Here are 15 oxygen interstitials, and for each one we've got the density of states near the Fermi level and maximum shift of a host atom, computed with PBEsol using VASP.

```
crystal	crystal structure	defect	DOS within 0.4 eV of the Fermi level (states/eV per atom)	max. shift of a host atom (Å)
ScTaC2	R-3m	O interstitial, cell of 29 atoms	0.19	0.15
Cu	P6_3/mmc	O interstitial, cell of 37 atoms	0.29	0.18
CaSi	Cmcm	O interstitial, cell of 33 atoms	0.39	0.20
ZrWC2	R-3m	O interstitial, cell of 29 atoms	0.29	0.21
TaW3Si8	P4/mmm	O interstitial, cell of 25 atoms	0.19	0.21
MgCu2	cubic Laves	O interstitial, cell of 25 atoms	0.34	0.22
SrGa2	P6/mmm	O interstitial, cell of 25 atoms	0.42	0.22
Ni2HN	P-4m2	O interstitial, cell of 33 atoms	0.44	0.27
Na6HgSb	P-6m2	O interstitial, cell of 25 atoms	0.33	0.27
LiYCu4	F-43m	O interstitial, cell of 25 atoms	0.43	0.32
Al2Cu	CdI2 type	O interstitial, cell of 28 atoms	0.27	0.46
HfRuP	P-62m	O interstitial, cell of 28 atoms	0.44	0.68
CaHgBi	half-Heusler	O interstitial, cell of 25 atoms	0.47	0.84
Cs2TaBr6	Fm-3m	O interstitial, cell of 37 atoms	0.58	0.86
ZrMoN2	P-6m2	O interstitial, cell of 33 atoms	0.44	2.27
```

Roughly speaking, crystals with a larger maximum shift of a host atom tend to have a higher density of states near the Fermi level too. One exception is the O interstitial in Al2Cu against the O interstitial in CaSi: the O interstitial in Al2Cu has the larger maximum shift of a host atom (0.46 Å versus 0.20 Å), but its density of states near the Fermi level is lower, 0.27 states/eV per atom versus 0.39 states/eV per atom. Compare the O interstitial in TaW3Si8 with the O interstitial in Cu as well: the O interstitial in TaW3Si8 has a larger maximum shift of a host atom, 0.21 Å against 0.18 Å, and still its density of states near the Fermi level of 0.19 states/eV per atom is lower than the 0.29 states/eV per atom we get for the O interstitial in Cu.